For 14 crystals that contain bromine we calculated the volume per atom, density and band gap with optB88-vdW, using CP2K, and the results are collected in the following table. The mean atomic mass simply follows from each formula and does not come from the calculations.

| crystal | structure | mean atomic mass (u) | volume per atom (Å³) | density (g/cm³) | band gap (eV) |
|---|---|---|---|---|---|
| PbIBr | R3m | 138.00 | 40.4 | 5.67 | 2.4 |
| Cs2PtBr6 | Fm-3m | 104.48 | 33.7 | 5.15 | 1.0 |
| CsPbI2Br | Pmmm | 134.76 | 46.5 | 4.81 | 2.3 |
| BiSbBr6 | R3 | 101.27 | 35.4 | 4.76 | 2.3 |
| CoSBr | Pmmn | 56.97 | 20.1 | 4.71 | 0.0 |
| SnIBr | P3m1 | 108.50 | 38.7 | 4.65 | 1.9 |
| CdGe2Br6 | P-3m1 | 81.90 | 29.9 | 4.55 | 2.2 |
| Cs2SnBr6 | Fm-3m | 95.99 | 35.8 | 4.45 | 0.8 |
| Cd3Br4F2 | I4/mmm | 77.20 | 30.9 | 4.16 | 1.8 |
| LiBr | rock salt | 43.42 | 20.6 | 3.50 | 5.0 |
| LiCuBrCl | P3m1 | 46.46 | 22.1 | 3.49 | 1.0 |
| Rb2IBr | P4/mmm | 94.44 | 45.5 | 3.45 | 3.9 |
| NaBr | rock salt | 51.45 | 26.6 | 3.21 | 4.1 |
| K2TeBrF6 | Fm-3m | 39.97 | 23.4 | 2.84 | 0.0 |

The density spans from 2.84 g/cm³ for K2TeBrF6 to 5.67 g/cm³ for PbIBr. The mean atomic mass and the density mostly rise together here. Not every pair fits. Cs2SnBr6 has a mean atomic mass of 95.99 u and CoSBr one of 56.97 u, so the mean atomic mass of Cs2SnBr6 is higher, but the density of Cs2SnBr6 is lower: 4.45 g/cm³, compared with 4.71 g/cm³ for CoSBr. Although the atoms of Cs2SnBr6 are heavier, it is the less dense of the two because they take up more room, with a volume per atom of 35.8 Å³ against 20.1 Å³ for CoSBr. Density is the mean atomic mass divided by the volume per atom, so the extra room outweighs the extra mass. The tendency does not hold for SnIBr and BiSbBr6 either. The mean atomic mass is higher for SnIBr (108.50 u) than for BiSbBr6 (101.27 u), but the density of SnIBr is lower, 4.65 g/cm³ as opposed to 4.76 g/cm³.

These calculations say nothing about whether every crystal here can be synthesised. Some of them are known only from calculations.